**Crystals of space group C2/c that contain selenium: volume per atom and band gap**

The table lists the volume per atom and band gap of 10 crystals of space group C2/c that contain selenium, calculated with PBEsol in VASP. Mean atomic masses are obtained from the formulas, independently of any calculation.

```
crystal     volume per atom (Å³)  band gap (eV)  mean atomic mass (u)
CdSe2O5                   14.995          3.042                    44
BaSe2                     31.902          0.536                    98
PdSeO4                    15.809          1.279                    42
CdSn2TeSe2                26.682          0.000                   106
LaNbSe4                   25.700          0.000                    91
NaNiSe2                   20.658          0.000                    60
Na3BSeS2                  21.511          2.296                    32
LiNbSe3                   21.022          0.000                    67
K2Sn2Se5                  29.774          0.890                    79
KVSe2                     27.261          0.000                    62
```

Crystals with a larger volume per atom mostly have a higher mean atomic mass as well. Compare Na3BSeS2 with CdSe2O5: the volume per atom is 21.511 Å³ and 14.995 Å³, so Na3BSeS2 has the larger volume per atom. The mean atomic mass of Na3BSeS2 (32 u) is nevertheless lower than that of CdSe2O5 (44 u).